We used GPAW 26.7.0 with r2SCAN to calculate the band gaps of 12 crystals of space group P-4m2 that contain selenium. The table shows the values. The mean atomic mass follows directly from the formula and was not calculated.

| crystal | band gap (eV) | mean atomic mass (u) |
|---|---|---|
| InAuSe2 | 0.00 | 117.43 |
| Hg2SeS | 0.00 | 128.05 |
| In3CuAs2Se2 | 0.00 | 89.47 |
| ZrTiSe4 | 0.25 | 75.83 |
| Ga3CuAs2Se2 | 0.27 | 72.56 |
| MnBeSe2 | 1.10 | 55.47 |
| AlCuSe2 | 1.19 | 62.12 |
| KInSe2 | 1.20 | 77.97 |
| Al3CuAs2Se2 | 1.40 | 56.53 |
| Zn2TeSe | 1.52 | 84.33 |
| CsNaMgSe2 | 1.90 | 67.63 |
| Be2SeS | 2.99 | 32.26 |

- Going down the group, the band gap drops step by step: Al3CuAs2Se2 1.40 eV, Ga3CuAs2Se2 0.27 eV, In3CuAs2Se2 0.00 eV.
- The mean atomic mass tends to fall as the band gap rises.
- Compare Zn2TeSe and MnBeSe2. The band gap is 1.52 eV for Zn2TeSe and 1.10 eV for MnBeSe2. The mean atomic mass of Zn2TeSe, 84.33 u, is nevertheless higher than that of MnBeSe2, 55.47 u.
- A second deviation occurs for KInSe2 and Ga3CuAs2Se2. Although the band gap of KInSe2 is larger (1.20 eV against 0.27 eV), its mean atomic mass is higher (77.97 u against 72.56 u).